### Calculated formation energy, mean nearest-neighbour distance, density and c-axis lattice thermal conductivity at 300 K for crystals that contain selenium

For 6 crystals that contain selenium, the formation energy, mean nearest-neighbour distance, density and c-axis lattice thermal conductivity at 300 K were calculated with PET-OMAD-S+D3(BJ) using UPET 0.3.1, and the results are given below.

<table>
<tr><th>crystal</th><th>structure</th><th>formation energy (eV/atom)</th><th>mean nearest-neighbour distance (Å)</th><th>density (g/cm³)</th><th>c-axis lattice thermal conductivity at 300 K (W/(m K))</th></tr>
<tr><td>Be2SeS</td><td>I-42d</td><td>−0.972</td><td>2.11</td><td>3.57</td><td>69.2</td></tr>
<tr><td>ZnAl2Se4</td><td>I-4</td><td>−0.739</td><td>2.39</td><td>4.59</td><td>7.0</td></tr>
<tr><td>Cu2ZnSnSe4</td><td>I-42m</td><td>−0.298</td><td>2.39</td><td>5.95</td><td>6.4</td></tr>
<tr><td>CdCu2SnSe4</td><td>I-42m</td><td>−0.268</td><td>2.42</td><td>6.04</td><td>3.2</td></tr>
<tr><td>MgCu2SnSe4</td><td>I-42m</td><td>−0.430</td><td>2.41</td><td>5.35</td><td>2.4</td></tr>
<tr><td>Cd5Te2Se2S</td><td>R3m</td><td>−0.407</td><td>2.61</td><td>5.82</td><td>2.0</td></tr>
</table>

Be2SeS has the highest c-axis lattice thermal conductivity at 300 K in the table, 69.2 W/(m K), and Cd5Te2Se2S has the lowest, 2.0 W/(m K). The mean nearest-neighbour distance and the c-axis lattice thermal conductivity at 300 K tend to move in opposite directions: a larger mean nearest-neighbour distance usually goes with a lower c-axis lattice thermal conductivity at 300 K. CdCu2SnSe4 goes against this tendency: its mean nearest-neighbour distance is larger than that of MgCu2SnSe4 (2.42 Å against 2.41 Å), yet its c-axis lattice thermal conductivity at 300 K is higher (3.2 W/(m K) against 2.4 W/(m K)). Taking the 3 crystals that contain tin separately, their mean c-axis lattice thermal conductivity at 300 K is 4.0 W/(m K), compared with 26.1 W/(m K) for the remaining crystals.